How crystals of space group Cm compare in formation energy and minimum direct gap

Using PBE+D3(BJ) as implemented in GPAW 26.7.0, we computed the formation energy and minimum direct gap of 14 crystals of space group Cm, and the table shows them side by side. The mean atomic mass is not a calculated result. It follows directly from the chemical formula.

| crystal | formation energy (eV/atom) | mean atomic mass (u) | minimum direct gap (eV) |
|---|---|---|---|
| In2Sb2Te3Se3 | -0.27 | 109.29 | 0.289 |
| Hf4Se7S | -1.38 | 108.23 | 0.362 |
| Mo2TeSe3 | -0.57 | 92.74 | 1.062 |
| Hf2SnSe3S3 | -1.12 | 89.86 | 0.822 |
| Hf4PtSe2S8 | -1.34 | 88.23 | 0.802 |
| In3SbSe4S2 | -0.49 | 84.62 | 0.667 |
| AlGaIn2Se6 | -0.56 | 80.02 | 1.223 |
| ZrHf2SeS5 | -1.64 | 76.39 | 0.895 |
| Sn5SeS9 | -0.53 | 64.07 | 1.143 |
| Al2SbBr | -0.17 | 63.91 | 0.544 |
| SiGe5P6 | -0.04 | 48.09 | 0.448 |
| VInN2Cl2 | -0.57 | 44.11 | 1.452 |
| Al2SeS | -0.78 | 41.25 | 1.627 |
| ScB7N8 | -1.09 | 14.54 | 1.064 |

Set against each other, the minimum direct gaps and formation energies of these crystals scatter without a clear pattern. Those that contain hafnium, 4 in all, reach a mean formation energy of -1.37 eV/atom, while the remaining crystals average -0.51 eV/atom. ZrHf2SeS5 has the lowest formation energy in the set, -1.64 eV/atom, while that of SiGe5P6 is the highest, at -0.04 eV/atom.